Crystals of space group R3m: effective electron mass and minimum direct gap

Here we compare 7 crystals of space group R3m. We calculate their effective electron mass and minimum direct gap with PW91, using FLEUR. Before these calculations, we relax the crystal structures with PBE. The formula gives the mean atomic mass directly, independent of the calculations.

```json
[
  {"crystal": "ZnPbTeSe", "electron mass (mₑ)": 0.22, "minimum direct gap (eV)": 0.95, "mean atomic mass (u)": 120},
  {"crystal": "MgPbTeSe", "electron mass (mₑ)": 0.23, "minimum direct gap (eV)": 0.95, "mean atomic mass (u)": 110},
  {"crystal": "Y2Sc2InN5", "electron mass (mₑ)": 0.36, "minimum direct gap (eV)": 1.25, "mean atomic mass (u)": 45},
  {"crystal": "GaBP2", "electron mass (mₑ)": 0.38, "minimum direct gap (eV)": 0.79, "mean atomic mass (u)": 36},
  {"crystal": "YSc2InN4", "electron mass (mₑ)": 0.42, "minimum direct gap (eV)": 1.58, "mean atomic mass (u)": 44},
  {"crystal": "Ti2Pt2SiGe", "electron mass (mₑ)": 0.56, "minimum direct gap (eV)": 1.19, "mean atomic mass (u)": 98},
  {"crystal": "TiSiC2", "electron mass (mₑ)": 0.80, "minimum direct gap (eV)": 1.38, "mean atomic mass (u)": 25}
]
```

Where the mean atomic mass is higher, the effective electron mass tends to be smaller. The tendency fails for Ti2Pt2SiGe against GaBP2: the mean atomic mass of Ti2Pt2SiGe is higher (98 u versus 36 u), and still its effective electron mass is larger (0.56 mₑ versus 0.38 mₑ). TiSiC2 has the largest effective electron mass in the table, 0.80 mₑ, and ZnPbTeSe has the smallest effective electron mass, 0.22 mₑ.